For 7 films that contain magnesium we tabulate the ionisation energy, surface energy and band gap. These are computed results, obtained with PW91 using SIESTA.

```
crystal         crystal structure    film  ionisation energy (eV)  surface energy (J/m²)  band gap (eV)
Mg2ZnO3(001)                 Immm  18.1 Å                    4.10                    2.2          1.528
MgZnO2(11-20)                R-3m   9.0 Å                    4.54                    2.0          1.113
MgO(001)                rock salt  10.5 Å                    5.11                    1.0          3.797
CaMg2Bi2(0001)              P-3m1   7.6 Å                    3.52                    0.6          0.553
MgSe(11-20)              wurtzite   4.2 Å                    6.40                    0.4          3.212
MgTe(11-20)              wurtzite  16.0 Å                    5.86                    0.3          2.601
MgZnTe2(100)               Pmn2_1   4.5 Å                    5.80                    0.3          3.074
```

As a general trend, a crystal with a higher ionisation energy tends to have a larger band gap too. One case running against this is MgTe(11-20), whose ionisation energy (5.86 eV) exceeds that of MgO(001) (5.11 eV) while its band gap (2.601 eV) is smaller than that of MgO(001) (3.797 eV). The ionisation energy ranges from 3.52 eV for CaMg2Bi2(0001) up to 6.40 eV for MgSe(11-20).